**Crystals of space group P4/mmm and their computed elastic constant C11, Young's modulus and density**

The values of elastic constant C11, Young's modulus and density below were calculated, not measured. They cover 11 crystals of space group P4/mmm and were obtained with PET-OMat-S in UPET 0.3.1.

| crystal | C11 (GPa) | Young's modulus (GPa) | density (g/cm³) |
|---|---|---|---|
| La2CuPd | 79.4 | 34.2 | 7.5 |
| GePb3Se4 | 80.5 | 61.6 | 7.4 |
| LiPd2Bi | 88.8 | 46.4 | 9.9 |
| Al4CoNiCu2 | 175.7 | 155.9 | 5.9 |
| FePd6Sb | 199.2 | 135.1 | 10.8 |
| BaSrZr2O6 | 294.8 | 222.9 | 5.6 |
| BaZrAl2O6 | 297.7 | 284.6 | 5.8 |
| Mn2GaCoN | 318.2 | 202.8 | 7.8 |
| HfAlC2 | 398.7 | 301.4 | 8.3 |
| ZrTi2VN4 | 439.8 | 352.6 | 6.0 |
| HfTiN2 | 443.0 | 358.0 | 9.8 |

For the density, BaSrZr2O6 marks the low end of the table and FePd6Sb the high end. Knowing the Young's modulus of a crystal here says little about its density.